This page collects calculated minimum optical phonon frequency, lattice parameter a and Fermi velocity for 6 crystals of space group P-6m2 that contain nitrogen. The calculations were carried out in SIESTA 5.4.2 at the LDA level.

| crystal | min. optical phonon at Γ (cm⁻¹) | a (Å) | mean Fermi velocity (×10⁵ m/s) |
|---|---|---|---|
| SiSnN2 | -404.84 | 3.3974 | 4.326 |
| CuAgN | 101.89 | 3.2336 | 5.435 |
| CuSiN2 | -238.84 | 3.0594 | 5.827 |
| ZrNbN2 | 170.38 | 3.0299 | 4.438 |
| HfWN2 | 136.38 | 2.9016 | 2.848 |
| TiWN2 | 231.69 | 2.8283 | 2.398 |

Crystals with a larger lattice parameter a tend to have a lower minimum optical phonon frequency. An exception is found for CuAgN and CuSiN2: the lattice parameter a of CuAgN is larger (3.2336 Å against 3.0594 Å), yet its minimum optical phonon frequency is higher (101.89 cm⁻¹ against -238.84 cm⁻¹). For SiSnN2, a lattice parameter a of 3.3974 Å is calculated, which is the largest in the table. The smallest lattice parameter a is that of TiWN2, 2.8283 Å.

Where a phonon frequency in the table is shown with a minus sign, an imaginary frequency is meant, and the structure is not stable in this form.